**Point defects in crystals that contain oxygen and their distance to the site's neighbours and change in volume per atom**

Calculations with SevenNet-l3i5 in SevenNet 0.13.0 provided the distance to the site's neighbours and change in volume per atom for the 7 point defects in crystals that contain oxygen in the following table.

```
crystal      crystal structure                                             defect  mean distance to neighbours (Å)  change in volume (%)
ZrHf3O8                  P-4m2                          V-doped, cell of 24 atoms                             1.99                -2.284
CuO                   P4_2/mmc                                            6.25% N                             1.91                -0.339
Mg2ZnO3                 I4/mmm  16.7% N, +0.75% biaxial strain in the (001) plane                             2.16                 1.874
Na5H7Se4O18                P-1                         Te-doped, cell of 34 atoms                             1.85                 2.046
BaSrHf2O6                 Imm2                                            16.7% F                             2.29                 3.063
Ga4CdO7                   C2/c                         Hg-doped, cell of 24 atoms                             2.18                 3.843
Li2O                      Pnma                         Rb-doped, cell of 48 atoms                             2.52                 8.514
```

Of all entries, Rb-doped Li2O has the largest change in volume per atom (8.514 %) and V-doped ZrHf3O8 the smallest (-2.284 %). Crystals with a larger change in volume per atom mostly have a larger distance to the site's neighbours as well. This does not hold for Te-doped Na5H7Se4O18 and V-doped ZrHf3O8. The change in volume per atom of Te-doped Na5H7Se4O18 is larger (2.046 % against -2.284 %), while its distance to the site's neighbours is smaller (1.85 Å against 1.99 Å).